Below you find the shear modulus and effective hole mass of 6 crystals that contain indium. None of these values were measured. They were calculated with PBEsol in Quantum ESPRESSO 7.5. The column with the mean atomic mass needs no calculation. You can get it from the formula alone.

| crystal | structure | shear modulus (GPa) | mean atomic mass (u) | hole mass (mₑ) |
|---|---|---|---|---|
| ScGa2InN4 | Pm | 67 | 44 | 0.438 |
| MgIn2GeN4 | I-4 | 68 | 48 | 0.330 |
| GaIn3P4 | Amm2 | 36 | 67 | 0.140 |
| Al2In2Sb3As | Pmm2 | 26 | 90 | 0.069 |
| In2CdSe4 | I-4 | 16 | 94 | 0.213 |
| In2IBr | Amm2 | 10 | 109 | 0.218 |

There is a tendency in the table. Crystals with a higher mean atomic mass generally show a lower shear modulus. It holds for most crystals, but not necessarily for all. Not every crystal follows this trend. Compare MgIn2GeN4 with ScGa2InN4. MgIn2GeN4 has the higher mean atomic mass of the two, 48 u against 44 u. Yet its shear modulus is higher, 68 GPa against 67 GPa. The shear modulus is highest for MgIn2GeN4. Its value is 68 GPa. The shear modulus is lowest for In2IBr. Its value is 10 GPa.